The following 14 sheets that contain sulfur are listed with their electron affinity, ionisation energy and band gap, as calculated in GPAW with HSE06@PBE. Before these calculations, all structures had been relaxed with PBE+D3(BJ).

| crystal | form | electron affinity (eV) | ionisation energy (eV) | band gap (eV) |
|---|---|---|---|---|
| SI2O6 | 2 layers | 5.0 | 8.129 | 3.2 |
| NbS2Cl2 | 2 layers | 3.5 | 5.863 | 2.4 |
| WMo2Se2S4 | single layer | 3.5 | 5.747 | 2.3 |
| SnS2 | parallel, S over S | 5.0 | 7.298 | 2.3 |
| PtS2 | parallel, S over S | 4.5 | 6.598 | 2.1 |
| SnP2S6 | 2 layers | 4.7 | 6.858 | 2.1 |
| Re3S4Cl | 2 layers | 5.0 | 7.105 | 2.1 |
| SiSn3S8 | 2 layers | 5.1 | 7.116 | 2.0 |
| ZrS2 | 3 layers | 4.9 | 6.908 | 2.0 |
| ZrHf2S6 | 4 layers | 4.9 | 6.845 | 1.9 |
| ZrHfS4 | 4 layers | 5.0 | 6.842 | 1.9 |
| GaIn2Se2S | 2 layers | 4.4 | 6.113 | 1.7 |
| GeSnS4 | 2 layers | 5.4 | 7.021 | 1.6 |
| WS2 | 4 layers | 3.7 | 5.269 | 1.5 |

Ionisation energy ranges from 5.269 eV for WS2 to 8.129 eV for SI2O6. As a tendency, electron affinity is larger in crystals whose ionisation energy is higher. The tendency does not hold for SI2O6 and GeSnS4. Although the ionisation energy of SI2O6 (8.129 eV) is higher than that of GeSnS4 (7.021 eV), its electron affinity (5.0 eV) is smaller than that of GeSnS4 (5.4 eV).